## Table of Debye temperature, lattice parameter a, density and shear modulus for crystals with the rock-salt structure that contain carbon

This entry covers 8 crystals with the rock-salt structure that contain carbon. Their Debye temperature, lattice parameter a, density and shear modulus were calculated with SevenNet-l3i5, using SevenNet.

| crystal | elastic Debye temperature (K) | a (Å) | density (g/cm³) | shear modulus (GPa) |
|---|---|---|---|---|
| SiC | 1117 | 4.051 | 4.0 | 187.8 |
| VC | 815 | 4.161 | 5.8 | 151.2 |
| TiC | 888 | 4.335 | 4.9 | 167.3 |
| TaC | 492 | 4.481 | 14.2 | 156.7 |
| NbC | 688 | 4.505 | 7.6 | 167.0 |
| HfC | 525 | 4.651 | 12.6 | 173.3 |
| ZrC | 670 | 4.724 | 6.5 | 149.8 |
| InC | 206 | 4.842 | 7.4 | 16.1 |

- Of all entries, TaC shows the highest density (14.2 g/cm³). The lowest density belongs to SiC (4.0 g/cm³).
- Sorting by density roughly sorts by Debye temperature in the opposite direction. The match is not exact.
- HfC has a higher density than InC, at 12.6 g/cm³ against 7.4 g/cm³. Yet its Debye temperature is higher, at 525 K against 206 K.